## A comparison of substitution energy and distance to the site's neighbours for point defects in crystals that contain arsenic

Using PBE in GPAW 26.7.0, the substitution energy and distance to the site's neighbours were calculated for 11 point defects in crystals that contain arsenic, and these values make up the table below.

```
crystal      crystal structure                                                               defect  substitution energy (eV)  mean distance to neighbours (Å)
KMgAs                     Pmmn    Bi-doped, −3% biaxial strain in the (100) plane, cell of 24 atoms                      2.92                           2.9507
GaIn2SbAs2                P3m1                                           Cd-doped, cell of 24 atoms                      0.75                           2.7492
Ga4InAs5                   R3m                                           Sb-doped, cell of 30 atoms                      0.66                           2.7214
AlGa2As3                  P3m1                                           Bi-doped, cell of 24 atoms                      1.13                           2.6667
In2AsP                      Cm                                           Ge-doped, cell of 24 atoms                      1.22                           2.6413
Li2Zn2AsP                  R3m  S-doped, +1.2% biaxial strain in the (0001) plane, cell of 24 atoms                      0.19                           2.5887
BeGeAs2                    R3m                                           Ga-doped, cell of 28 atoms                     -0.05                           2.4910
Al5GaAs6                    Cm                                           Ge-doped, cell of 36 atoms                      1.69                           2.4676
Al2AsP                     R3m                                           Ge-doped, cell of 28 atoms                      2.00                           2.4634
Al3Ga2InAs6                 Cm                                            C-doped, cell of 24 atoms                      2.84                           2.1165
B2AsN                    P-4m2                                            S-doped, cell of 32 atoms                     -0.11                           1.9361
```

At 2.9507 Å, the distance to the site's neighbours of Bi-doped KMgAs is the largest in the table, whereas S-doped B2AsN has the smallest distance to the site's neighbours, with 1.9361 Å. Comparing the distance to the site's neighbours with the substitution energy, no clear relation between the two can be seen for these crystals. In terms of distance to the site's neighbours, Ga-doped BeGeAs2 and Ge-doped Al5GaAs6 are almost the same (2.4910 Å against 2.4676 Å), whereas their substitution energy is clearly different (-0.05 eV against 1.69 eV). Here the defects are neutral, with energies calculated for the exchange of atoms with the pure elements.